Films that contain cadmium: work function and density of states near the Fermi level

Each row of the table is one of 9 films that contain cadmium. The columns give the work function and density of states near the Fermi level. All entries were obtained with PBE in Quantum ESPRESSO.

| crystal | crystal structure | film | work function (eV) | DOS within 0.2 eV of the Fermi level (states/eV per atom) |
|---|---|---|---|---|
| Sc3Cd(0001) | P6_3/mmc | 10.4 Å | 3.7 | 1.9 |
| Ti2Cd(110) | I4/mmm | 4.1 Å | 3.6 | 1.7 |
| Zr10Zn3Cd2(100) | – | 8 Å, Cd at the surface | 3.4 | 1.1 |
| La2CdCu2(100) | Cmmm | 6.5 Å | 3.2 | 1.1 |
| Ca2CdPd(010) | – | 8 Å, Ca at the surface | 2.8 | 0.6 |
| CdNiO2(001) | – | 8 Å, Cd at the surface | 3.9 | 0.5 |
| Li2Zn3Cd(111) | – | 11 Å, Cd at the surface | 3.9 | 0.4 |
| CdCu2(110) | I4/mmm | 8.7 Å | 4.5 | 0.3 |
| CdAg2(001) | Immm | 4.5 Å | 4.2 | 0.3 |

- Sorted by work function, the table starts with Ca2CdPd(010) at 2.8 eV. It ends with CdCu2(110) at 4.5 eV.
- Crystals with a larger work function mostly have a lower density of states near the Fermi level.
- Sc3Cd(0001) does not fit this pattern when set beside Ca2CdPd(010). Its work function is larger, 3.7 eV against 2.8 eV. Its density of states near the Fermi level is higher, 1.9 states/eV per atom against 0.6 states/eV per atom.